Calculated substitution energy and maximum gap near the Fermi level are given for 12 point defects in crystals that contain tellurium, using LDA as implemented in CP2K.

| crystal | crystal structure | defect | substitution energy (eV) | max. gap near the Fermi level (eV) |
|---|---|---|---|---|
| Mo4Te5S3 | Pm | As-doped, cell of 24 atoms | 1.88 | 0.343 |
| Al2GaInTeSe3 | – | Pb-doped, sheet, cell of 32 atoms | 1.85 | 1.033 |
| MoTeSe | P6_3mc | Sb-doped, +1% biaxial strain in the (0001) plane, cell of 24 atoms | 1.71 | 0.268 |
| Zn6TeSe3S2 | Pm | P-doped, cell of 24 atoms | 1.54 | 0.978 |
| Al4TeSeS2 | P3m1 | Zn-doped, cell of 32 atoms | 0.86 | 0.732 |
| AlAgTe2 | I-42d | Ga-doped, cell of 32 atoms | 0.40 | 0.995 |
| Cd3TeS2 | Cmc2_1 | I-doped, cell of 36 atoms | 0.28 | 0.798 |
| GeSb2Te4 | R3m | Ag-doped, cell of 28 atoms | 0.21 | 0.257 |
| SiBi4Te7 | P-3m1 | Sb-doped, cell of 48 atoms | 0.20 | 0.248 |
| GeBi4Te7 | P-3m1 | S-doped, cell of 36 atoms | −0.07 | 0.301 |
| GeBiSbTe4 | R3m | Se-doped, cell of 28 atoms | −0.12 | 0.231 |
| Sb2Te2Se | P-1 | Br-doped, cell of 30 atoms | −0.34 | 0.239 |

The data show a tendency for substitution energy to be higher where maximum gap near the Fermi level is larger. This does not hold for Ga-doped AlAgTe2 and As-doped Mo4Te5S3: Ga-doped AlAgTe2 has the larger maximum gap near the Fermi level (0.995 eV against 0.343 eV), but its substitution energy is lower (0.40 eV against 1.88 eV). Substitution energies range from −0.34 eV for Br-doped Sb2Te2Se to 1.88 eV for As-doped Mo4Te5S3.